## Point defects in crystals that contain tellurium, outward shift of the neighbours, maximum gap near the Fermi level, defect formation energy and maximum shift of a host atom

Below are outward shift of the neighbours, maximum gap near the Fermi level, defect formation energy and maximum shift of a host atom of 6 point defects in crystals that contain tellurium, calculated with r2SCAN+D3(BJ) using VASP.

```
crystal	crystal structure	defect	mean outward shift of neighbours (Å)	max. gap near the Fermi level (eV)	defect formation energy (eV)	max. shift of a host atom (Å)
Mo4Te3SeS4	Pm	Se-on-Te antisite (site 3 of 3), cell of 24 atoms	0.0	0.87	-0.69	0.049
WTeSe	P6_3mc	Te-on-Se antisite, cell of 24 atoms	0.1	0.91	0.77	0.054
Bi2Sb2Te5Se	Pm	Te-on-Sb antisite (next to 1 Se and 5 Te), cell of 30 atoms	0.0	0.23	1.17	0.169
PbBi4Te7	P-3m1	Te-on-Bi antisite (site 2 of 2), cell of 36 atoms	0.0	0.52	1.59	0.067
BiSb3Te6	R3m	Sb vacancy (site 2 of 3), cell of 29 atoms	0.0	0.41	2.04	0.122
In2TeSe	P3m1	In vacancy (site 3 of 4), cell of 31 atoms	-0.6	0.50	2.34	1.095
```

The In vacancy in In2TeSe has the highest defect formation energy (2.34 eV), the Se-on-Te antisite in Mo4Te3SeS4 the lowest (-0.69 eV). The defect formation energy and the maximum shift of a host atom tend to move together: higher defect formation energy, larger maximum shift of a host atom. Compare the Te-on-Bi antisite in PbBi4Te7 and the Te-on-Sb antisite in Bi2Sb2Te5Se: the defect formation energy of the Te-on-Bi antisite in PbBi4Te7 is higher (1.59 eV against 1.17 eV), while its maximum shift of a host atom is smaller (0.067 Å against 0.169 Å).

Energies refer to neutral defects, and the pure elements serve as the reservoir for exchanged atoms.